## Computed minimum direct gap and surface energy of selected films that contain fluorine

Calculations with LDA in SIESTA provide the minimum direct gap and surface energy of the 9 films that contain fluorine compiled below.

```
crystal        crystal structure    film  minimum direct gap (eV)  surface energy (J/m²)
SrCdF4(11-20)               R-3m   5.9 Å                      4.2                   0.80
KYF4(11-20)                 R-3m   4.0 Å                      7.1                   0.51
BaZnAsF(100)              P4/nmm   4.2 Å                      1.2                   0.87
ZnF2(001)                 rutile   7.8 Å                      4.1                   1.20
MgF2(110)                 rutile  13.1 Å                      5.9                   0.94
SrF2(001)                   Pnma   3.7 Å                      7.6                   0.74
Cd3Br4F2(100)             I4/mmm   4.0 Å                      1.6                   0.33
NaBiF4(11-20)               R-3m   8.0 Å                      4.0                   0.52
NaTlF2(11-20)               R-3m   5.2 Å                      2.3                   0.55
```

In this set, surface energy and minimum direct gap do not appear to be related in any clear way. With almost equal surface energy, 0.51 J/m² for KYF4(11-20) and 0.52 J/m² for NaBiF4(11-20), the two crystals still differ markedly in minimum direct gap, at 7.1 eV and 4.0 eV.